**Maximum atomic spin moment and formation energy across crystals of four elements**

Here you will find 7 crystals of four elements, each with its maximum atomic spin moment and formation energy as calculated in the unnamed code at the HSE06 level.

```
crystal     structure  max. spin moment of an atom (μB)  formation energy (eV/atom)
HfVSn2O8         Immm                              0.88                       −2.35
CrWAsO         P4/nmm                              2.94                       −0.83
La2TiInO6         R-3                              0.73                       −2.97
MnCd4Te4Se        R3m                              4.67                       −0.65
FeCoRuGe        F-43m                              3.36                       −0.41
Al4CoAs4Se        R3m                              2.60                       −0.65
Mg4ZnNi3O8      P-6m2                              1.74                       −2.04
```

A higher formation energy tends to come with a larger maximum atomic spin moment in this table. FeCoRuGe does not fit this tendency. Its formation energy is higher than that of MnCd4Te4Se (−0.41 eV/atom against −0.65 eV/atom), yet its maximum atomic spin moment is smaller (3.36 μB against 4.67 μB). The 4 crystals that contain oxygen have a mean formation energy of −2.05 eV/atom, the others one of −0.57 eV/atom.